The table below lists the calculated band gap, Poisson's ratio and bulk modulus of 8 crystals that contain boron. All values were obtained with LDA in Quantum ESPRESSO 7.5.

```json
[
  {"crystal": "AlB3As2P2 (R3m)", "band gap (eV)": 0.15, "Poisson's ratio": 0.20, "bulk modulus (GPa)": 128},
  {"crystal": "ZrB2 (P6/mmm)", "band gap (eV)": 0.00, "Poisson's ratio": 0.14, "bulk modulus (GPa)": 261},
  {"crystal": "HfBN2Cl (I-4m2)", "band gap (eV)": 2.90, "Poisson's ratio": 0.40, "bulk modulus (GPa)": 159},
  {"crystal": "Hf3TiB8 (P6/mmm)", "band gap (eV)": 0.00, "Poisson's ratio": 0.14, "bulk modulus (GPa)": 275},
  {"crystal": "LaB6 (Pm-3m)", "band gap (eV)": 0.00, "Poisson's ratio": 0.20, "bulk modulus (GPa)": 188},
  {"crystal": "AlBP2 (P-4m2)", "band gap (eV)": 0.48, "Poisson's ratio": 0.23, "bulk modulus (GPa)": 120},
  {"crystal": "BN (P-6m2)", "band gap (eV)": 4.19, "Poisson's ratio": 0.22, "bulk modulus (GPa)": 144},
  {"crystal": "B6Sb5P (P3m1)", "band gap (eV)": 0.47, "Poisson's ratio": 0.18, "bulk modulus (GPa)": 117}
]
```

A higher Poisson's ratio usually goes along with a larger band gap, although the pattern is not strict. The tendency does not hold everywhere. For LaB6, the Poisson's ratio is 0.20, above the 0.18 of B6Sb5P, but the band gap of LaB6, 0.00 eV, is smaller than that of B6Sb5P, 0.47 eV.